# Calculated mean nearest-neighbour distance, formation energy and band gap of crystals of space group Cm that contain sulfur

Calculated with LDA in SIESTA 5.4.2, the mean nearest-neighbour distance, formation energy and band gap of 16 crystals of space group Cm that contain sulfur are collected in the table below.

| crystal | mean nearest-neighbour distance (Å) | formation energy (eV/atom) | band gap (eV) |
|---|---|---|---|
| Zn3SeS2 | 2.33 | −0.77 | 1.880 |
| ZnCu2SnSe3S | 2.33 | −0.33 | 0.000 |
| CaCu2SnSe3S | 2.40 | −0.64 | 0.452 |
| Ga4In2Se3S3 | 2.41 | −0.62 | 0.795 |
| W2MoSe3S3 | 2.43 | −0.85 | 0.783 |
| Mg5CdSe4S2 | 2.48 | −1.23 | 2.428 |
| Nb3WTeSe4S3 | 2.50 | −0.90 | 0.000 |
| MgCd3Se2S2 | 2.50 | −0.80 | 1.199 |
| Hf2TiSnSe4S4 | 2.51 | −1.21 | 0.000 |
| TiSnSe3S | 2.53 | −0.79 | 0.000 |
| Na2MgSnSe3S | 2.54 | −0.91 | 0.807 |
| HfSnSe2S2 | 2.57 | −0.97 | 0.000 |
| Cd3Te2S | 2.62 | −0.39 | 0.268 |
| Cd6Te4SeS | 2.65 | −0.38 | 0.319 |
| Ge3Sn3Te3SeS2 | 2.81 | −0.34 | 0.180 |
| Ge3Sn3Te3Se2S | 2.82 | −0.32 | 0.214 |

Sorting by mean nearest-neighbour distance does not bring the formation energies into any recognisable pattern. MgCd3Se2S2 and Hf2TiSnSe4S4 have nearly the same mean nearest-neighbour distance (2.50 Å and 2.51 Å) but clearly different formation energies (−0.80 eV/atom and −1.21 eV/atom).